Density of states near the Fermi level and change in volume per atom in a set of point defects in crystals that contain cobalt

For this part of the report we calculated the density of states near the Fermi level and change in volume per atom of 17 point defects in crystals that contain cobalt using PBEsol in VASP, and the results are collected in the table.

```json
[
  {"crystal": "TaNbAlCo", "crystal structure": "F-43m", "defect": "Mn-doped, cell of 32 atoms", "DOS within 0.4 eV of the Fermi level (states/eV per atom)": 1.2, "change in volume (%)": -1.83},
  {"crystal": "Al2CoRh", "crystal structure": "P4/mmm", "defect": "12.5% Pd", "DOS within 0.4 eV of the Fermi level (states/eV per atom)": 0.4, "change in volume (%)": 0.44},
  {"crystal": "Al3Co2", "crystal structure": "C2/m", "defect": "16.7% Fe", "DOS within 0.4 eV of the Fermi level (states/eV per atom)": 0.6, "change in volume (%)": 0.01},
  {"crystal": "Ti2TaCo3", "crystal structure": "Cm", "defect": "25% Nb", "DOS within 0.4 eV of the Fermi level (states/eV per atom)": 1.0, "change in volume (%)": -0.06},
  {"crystal": "Co3Cu2", "crystal structure": "P-3m1", "defect": "16.7% Ru", "DOS within 0.4 eV of the Fermi level (states/eV per atom)": 0.8, "change in volume (%)": 3.76},
  {"crystal": "FeCo3Pd2", "crystal structure": "P3m1", "defect": "16.7% Cu", "DOS within 0.4 eV of the Fermi level (states/eV per atom)": 1.1, "change in volume (%)": -0.09},
  {"crystal": "Fe3Co", "crystal structure": "R-3m", "defect": "12.5% Ni", "DOS within 0.4 eV of the Fermi level (states/eV per atom)": 0.9, "change in volume (%)": -0.06},
  {"crystal": "CoNi3Si8", "crystal structure": "Cmmm", "defect": "Au-doped, cell of 24 atoms", "DOS within 0.4 eV of the Fermi level (states/eV per atom)": 0.3, "change in volume (%)": 4.69},
  {"crystal": "Co", "crystal structure": "hcp", "defect": "4.17% Au", "DOS within 0.4 eV of the Fermi level (states/eV per atom)": 1.0, "change in volume (%)": 2.81},
  {"crystal": "TaNbCo4", "crystal structure": "F-43m", "defect": "Hf-doped, cell of 24 atoms", "DOS within 0.4 eV of the Fermi level (states/eV per atom)": 1.4, "change in volume (%)": 0.76},
  {"crystal": "Co2Pd", "crystal structure": "I4/mmm", "defect": "20% Cu", "DOS within 0.4 eV of the Fermi level (states/eV per atom)": 1.0, "change in volume (%)": -1.98},
  {"crystal": "CoNi2Si6", "crystal structure": "P-3m1", "defect": "25% Fe", "DOS within 0.4 eV of the Fermi level (states/eV per atom)": 0.3, "change in volume (%)": -0.27},
  {"crystal": "ScCo2Sn", "crystal structure": "Heusler", "defect": "Ta-doped, cell of 32 atoms", "DOS within 0.4 eV of the Fermi level (states/eV per atom)": 0.5, "change in volume (%)": 0.03},
  {"crystal": "Co3Rh", "crystal structure": "P-6m2", "defect": "25% Pd", "DOS within 0.4 eV of the Fermi level (states/eV per atom)": 1.1, "change in volume (%)": 0.38},
  {"crystal": "NbCo2", "crystal structure": "R-3m", "defect": "6.25% Ni, +0.5% biaxial strain in the (111) plane", "DOS within 0.4 eV of the Fermi level (states/eV per atom)": 1.5, "change in volume (%)": 0.12},
  {"crystal": "Fe9Co7", "crystal structure": "Pm-3m", "defect": "5.56% Ru", "DOS within 0.4 eV of the Fermi level (states/eV per atom)": 0.8, "change in volume (%)": 0.98},
  {"crystal": "Al7Co", "crystal structure": "P-1", "defect": "Ni-doped, cell of 32 atoms", "DOS within 0.4 eV of the Fermi level (states/eV per atom)": 0.4, "change in volume (%)": 0.29}
]
```

Comparing the density of states near the Fermi level with the change in volume per atom does not show a clear pattern for these crystals. We split the table into the 3 crystals that contain niobium and the others. The mean density of states near the Fermi level is 1.4 states/eV per atom for the first group and 0.7 states/eV per atom for the second.